**Maximum shift of a host atom, density of states near the Fermi level and outward shift of the neighbours across point defects in crystals that contain gallium**

VASP calculations with PBEsol gave the maximum shift of a host atom, density of states near the Fermi level and outward shift of the neighbours of the 11 point defects in crystals that contain gallium set out in the table.

| crystal | crystal structure | defect | max. shift of a host atom (Å) | DOS within 0.4 eV of the Fermi level (states/eV per atom) | mean outward shift of neighbours (Å) |
|---|---|---|---|---|---|
| GaMo3 | Pm-3n | Ga-on-Mo antisite, cell of 32 atoms | 0.031 | 0.517 | 0.01 |
| Ga2InSb2As | P3m1 | As-on-In antisite, cell of 24 atoms | 0.048 | 0.166 | 0.00 |
| GaInSe2 | P4/mmm | In vacancy, cell of 31 atoms | 0.054 | 0.364 | 0.03 |
| Ti2GaC | P6_3/mmc | C vacancy, cell of 31 atoms | 0.057 | 0.471 | 0.06 |
| Nb6AlGa | Pm-3 | Nb vacancy, cell of 31 atoms | 0.203 | 1.125 | 0.01 |
| Ga2AsN | P3m1 | Ga vacancy (4-fold site), cell of 35 atoms | 0.448 | 0.151 | 0.10 |
| Al2Ga2Sb3P | R3m | P vacancy, cell of 31 atoms | 0.886 | 0.154 | -0.22 |
| GaIn5As6 | Amm2 | In vacancy (next to 6 As), cell of 23 atoms | 1.028 | 0.351 | -0.04 |
| GaInSbN | R3m | N vacancy, cell of 27 atoms | 1.352 | 0.214 | -1.35 |
| Ga3Sb2P | P3m1 | P vacancy, cell of 23 atoms | 1.992 | 0.269 | -0.52 |
| GaInBiSb | R3m | Sb vacancy, cell of 27 atoms | 2.955 | 0.314 | -0.75 |

- The largest outward shift of the neighbours in the table belongs to the Ga vacancy in Ga2AsN (0.10 Å), and the smallest to the N vacancy in GaInSbN (-1.35 Å).
- Taken across the table, the crystals with the larger maximum shift of a host atom mostly show the smaller outward shift of the neighbours.
- The Ga vacancy in Ga2AsN goes against this: its maximum shift of a host atom is larger than that of the As-on-In antisite in Ga2InSb2As (0.448 Å against 0.048 Å), yet its outward shift of the neighbours is larger (0.10 Å against 0.00 Å).
- Likewise for the C vacancy in Ti2GaC and the Ga-on-Mo antisite in GaMo3, where the C vacancy in Ti2GaC has the larger maximum shift of a host atom of the two at 0.057 Å (against 0.031 Å for the Ga-on-Mo antisite in GaMo3) but an outward shift of the neighbours of 0.06 Å, which is larger than the 0.01 Å found for the Ga-on-Mo antisite in GaMo3.
- The 5 crystals that contain antimony have a mean outward shift of the neighbours of -0.57 Å, against 0.03 Å for the others.